### Distance to the site's neighbours and change in volume per atom of point defects in crystals that contain antimony

Calculated with rSCAN in VASP 6.6.1: distance to the site's neighbours and change in volume per atom for 8 point defects in crystals that contain antimony.

| crystal | crystal structure | defect | mean distance to neighbours (Å) | change in volume (%) |
|---|---|---|---|---|
| In4Sb3P | P-43m | 25% Zn | 2.5963 | -6.205 |
| ZnSnSb2 | I-42d | 25% Al | 2.6835 | -2.756 |
| GaInSbP | P3m1 | 25% Si | 2.4789 | -0.655 |
| GaIn2Sb3 | I-4m2 | Cd-doped, cell of 30 atoms | 2.8224 | 0.323 |
| Al4SbAs2P | Pmm2 | Se-doped, cell of 32 atoms | 2.5609 | 0.588 |
| NaCdSb | Pnma | 25% Te | 3.2488 | 1.712 |
| AlBSb2 | R3m | Pb-doped, cell of 28 atoms | 2.8278 | 2.149 |
| K2TaSbO6 | P4/mmm | 16.7% N | 2.0232 | 2.309 |

NaCdSb with 25% Te has the largest distance to the site's neighbours at 3.2488 Å. K2TaSbO6 with 16.7% N has the smallest distance to the site's neighbours at 2.0232 Å. Change in volume per atom and distance to the site's neighbours are not clearly related here.